**Computed values for crystals of three elements: elastic constant C12, elastic constant C11 and shear modulus**

Below, 11 crystals of three elements are compared by their elastic constant C12, elastic constant C11 and shear modulus, each calculated with PET-OMat-S as implemented in UPET.

| crystal | C12 (GPa) | C11 (GPa) | shear modulus (GPa) |
|---|---|---|---|
| Zr2BC (R-3m) | 123.5 | 307.83 | 98.5 |
| PdIrSi (P-62m) | 236.4 | 285.12 | 49.1 |
| VAlMo (I4mm) | 142.2 | 248.73 | 65.8 |
| LaAl2N3 (P-3m1) | 119.5 | 227.99 | 64.9 |
| RuPbO3 (cubic perovskite) | 133.6 | 227.13 | 51.4 |
| TiAgGe (P-62m) | 83.4 | 158.48 | 41.2 |
| Zn2AlCu3 (P4/mmm) | 114.0 | 125.95 | 36.0 |
| AlAgS2 (P3m1) | 76.4 | 90.83 | 11.0 |
| Al4InSb5 (R3m) | 28.6 | 82.15 | 25.0 |
| V3Al3P8 (R3) | 47.9 | 75.11 | 12.4 |
| MgZnTe2 (P-4m2) | 18.7 | 63.91 | 16.2 |

There is a general trend for the elastic constant C11 to be higher where the elastic constant C12 is higher. Not every crystal follows this pattern. Compare VAlMo and Zr2BC, whose elastic constant C12 values are 142.2 GPa and 123.5 GPa, respectively. Although the elastic constant C12 of VAlMo is higher, its elastic constant C11 (248.73 GPa) is lower than that of Zr2BC (307.83 GPa). Of all entries, PdIrSi shows the highest elastic constant C12, 236.4 GPa, and MgZnTe2 the lowest, 18.7 GPa.